### Computed formation energy and transverse speed of sound of crystals of space group Cm

I computed formation energy and transverse speed of sound for 7 crystals of space group Cm with PET-OMat-S, using UPET. The results are in the table.

```
crystal	formation energy (eV/atom)	transverse speed of sound (km/s)
In2AuSb3	-0.01	0.9
AlGa4InSb6	-0.13	2.2
Pt3IrSi4	-0.70	2.6
GaIn2N3	-0.12	3.2
Co2NiRu	0.13	3.2
Si5Ge7	0.02	3.6
Si8Ge2SnC	0.19	3.9
```

Of all entries, Si8Ge2SnC has the highest formation energy (0.19 eV/atom) and Pt3IrSi4 the lowest (-0.70 eV/atom). A higher transverse speed of sound tends to go with a higher formation energy, though not in every case. Compare Pt3IrSi4 and In2AuSb3. The transverse speed of sound of Pt3IrSi4 is higher (2.6 km/s against 0.9 km/s), but its formation energy, -0.70 eV/atom, is lower than that of In2AuSb3, -0.01 eV/atom.